# Calculated electron affinity, ionisation energy and minimum direct gap of films that contain oxygen

For 6 films that contain oxygen, the table gives the electron affinity, ionisation energy and minimum direct gap as calculated with HISS in the unnamed plane-wave code. The structures entering these calculations are those obtained earlier by relaxation with r2SCAN.

```
crystal           crystal structure    film  electron affinity (eV)  ionisation energy (eV)  minimum direct gap (eV)
AuO(110)                     P2_1/c  10.9 Å                   6.477                     7.2                    1.124
V2O5(100)                      Pmmn   8.8 Å                   5.181                     9.0                    3.859
Cu2O(311)                     Pn-3m   3.8 Å                   3.920                     5.8                    1.903
BiVO4(101)                   I4_1/a  14.0 Å                   3.128                     7.3                    4.137
BaSrCa2Sb2O(100)               I4mm   9.6 Å                   2.091                     2.8                    0.705
SiO2(101)                  P4_12_12   4.1 Å                   1.906                    10.3                    8.406
```

Of the crystals in the table, SiO2(101) has the largest minimum direct gap, 8.406 eV, and BaSrCa2Sb2O(100) the smallest minimum direct gap, 0.705 eV. As a tendency, the minimum direct gap is larger in those crystals whose ionisation energy is higher. AuO(110) and Cu2O(311) depart from this pattern. The ionisation energy is higher for AuO(110) (7.2 eV) than for Cu2O(311) (5.8 eV), yet the minimum direct gap of AuO(110), at 1.124 eV, is smaller than the 1.903 eV found for Cu2O(311).